The following table gives calculated values for 10 point defects in crystals that contain nickel. The density of states near the Fermi level and maximum atomic spin moment were computed with r2SCAN+rVV10, and all runs were performed with the unnamed plane-wave code. The geometries were not relaxed in the present calculations. They had been relaxed earlier with r2SCAN.

```
crystal   crystal structure                                                 defect  DOS within 0.4 eV of the Fermi level (states/eV per atom)  max. spin moment of an atom (μB)
Ni3Pt            Cu3Au type                             Pd-doped, cell of 32 atoms                                                       1.13                             0.927
NiPt3            Cu3Au type                             Mn-doped, cell of 32 atoms                                                       1.11                             3.970
CoNi9Pd2             P4/mmm      Pd-on-Ni antisite (site 2 of 4), cell of 48 atoms                                                       1.10                             2.110
Ni8Ge                I4/mmm  Ni vacancy (next to 1 Ge and 11 Ni), cell of 26 atoms                                                       1.05                             0.653
Co5Ni4               I4/mmm               far pair of Au dopants, cell of 27 atoms                                                       0.86                             1.992
Ni4PdPt2                R3m                                               6.25% Al                                                       0.81                             1.062
Fe2NiPt                Cmmm                           Pt vacancy, cell of 31 atoms                                                       0.65                             3.147
MnNi3            Cu3Au type                             Fe-doped, cell of 32 atoms                                                       0.63                             3.625
FeNi                 P4/mmm                             Au-doped, cell of 32 atoms                                                       0.61                             2.996
LiNiP2O7                 C2                            P vacancy, cell of 32 atoms                                                       0.21                             1.604
```

- For these crystals, density of states near the Fermi level and maximum atomic spin moment appear to vary independently of each other.
- The largest maximum atomic spin moment in the table belongs to Mn-doped NiPt3 (3.970 μB), the smallest to the Ni vacancy in Ni8Ge (0.653 μB).
- An almost identical density of states near the Fermi level, 1.11 states/eV per atom for Mn-doped NiPt3 and 1.10 states/eV per atom for the Pd-on-Ni antisite in CoNi9Pd2, does not lead to a similar maximum atomic spin moment. The values are 3.970 μB and 2.110 μB.